**Calculated gap between filled and empty levels and change in volume per atom for manganese-doped crystals**

Below are 15 manganese-doped crystals. Their gap between filled and empty levels and change in volume per atom come from calculations with PBEsol, run in the unnamed code.

| crystal | crystal structure | defect | gap between filled and empty levels (eV) | change in volume (%) |
|---|---|---|---|---|
| GaSb | zinc blende | Mn-doped, cell of 32 atoms | 0.00 | -0.8 |
| Ge | P6_3/mmc | Mn-doped, cell of 48 atoms | 0.00 | -0.7 |
| In2Si2O7 | C2/m | Mn-doped, cell of 33 atoms | 0.75 | -1.9 |
| CrF2 | P2_1/c | Mn-doped, −1.2% biaxial strain in the (100) plane, cell of 36 atoms | 0.69 | -0.7 |
| InGaZnO4 | R3m | Mn-doped, cell of 28 atoms | 0.00 | 0.7 |
| HgTe | zinc blende | Mn-doped, cell of 32 atoms | 0.00 | -1.1 |
| ZnTe | zinc blende | Mn-doped, cell of 32 atoms | 1.12 | 0.4 |
| Ta2O5 | C2/c | Mn-doped, cell of 28 atoms | 0.19 | -2.2 |
| SnO2 | Pa-3 | Mn-doped, cell of 48 atoms | 0.94 | -1.6 |
| MgSe | zinc blende | Mn-doped, cell of 54 atoms | 1.93 | -0.3 |
| Li6BrClO2 | P4/mmm | Mn-doped, cell of 30 atoms | 0.20 | 2.5 |
| CdTe | wurtzite | Mn-doped, cell of 36 atoms | 0.63 | -0.8 |
| PbTiO3 | P4mm | Mn-doped, cell of 40 atoms | 1.30 | -2.7 |
| ZnS | zinc blende | Mn-doped, cell of 32 atoms | 1.71 | 0.4 |
| Al2Ru | Fddd | Mn-doped, cell of 48 atoms | 0.00 | -0.3 |

Of all the crystals here, Mn-doped Li6BrClO2 has the largest change in volume per atom, with 2.5 %. The smallest change in volume per atom is found for Mn-doped PbTiO3, with -2.7 %. The change in volume per atom and the gap between filled and empty levels show no clear relation in this table. Averaged over the 3 crystals that contain zinc, the change in volume per atom is 0.5 %. Averaged over all other crystals, it is -0.9 %.